The table lists the band gap and ionisation energy of 11 films with (11-20) faces, calculated with r2SCAN in GPAW 26.7.0.

\begin{tabular}{lrrrr}
\hline
crystal & crystal structure & film & band gap (eV) & ionisation energy (eV) \\
\hline
CaAgAs(11-20) & P6\_3/mmc & 4.4 Å & 0.73 & 4.1 \\
CaGaGeH(11-20) & P3m1 & 8.3 Å & 0.79 & 4.3 \\
Si(11-20) & R-3 & 11.7 Å, H-capped & 0.81 & 4.6 \\
GaInAs2(11-20) & R3m & 12.5 Å & 1.08 & 5.1 \\
AlBN2(11-20) & R3m & 4.3 Å & 1.65 & 5.0 \\
ZnCdSe2(11-20) & P3m1 & 12.4 Å & 1.90 & 6.0 \\
Zn2BeS3(11-20) & P3m1 & 5.5 Å & 2.89 & 6.5 \\
Ge(11-20) & P6\_3/mmc & 4.0 Å, H-capped & 3.07 & 5.6 \\
Li2S(11-20) & P6\_3/mmc & 9.7 Å & 3.76 & 5.3 \\
Al2O3(11-20) & R3m & 9.1 Å & 4.15 & 7.0 \\
RbBrO3(11-20) & R3m & 6.1 Å & 4.96 & 6.9 \\
\hline
\end{tabular}

There is a tendency for the ionisation energy to be higher where the band gap is larger. A departure from this pattern appears for Li2S(11-20) and ZnCdSe2(11-20). The band gap is larger for Li2S(11-20) (3.76 eV) than for ZnCdSe2(11-20) (1.90 eV), yet the ionisation energy is lower for Li2S(11-20) (5.3 eV) than for ZnCdSe2(11-20) (6.0 eV). The ionisation energy is highest for Al2O3(11-20) and lowest for CaAgAs(11-20).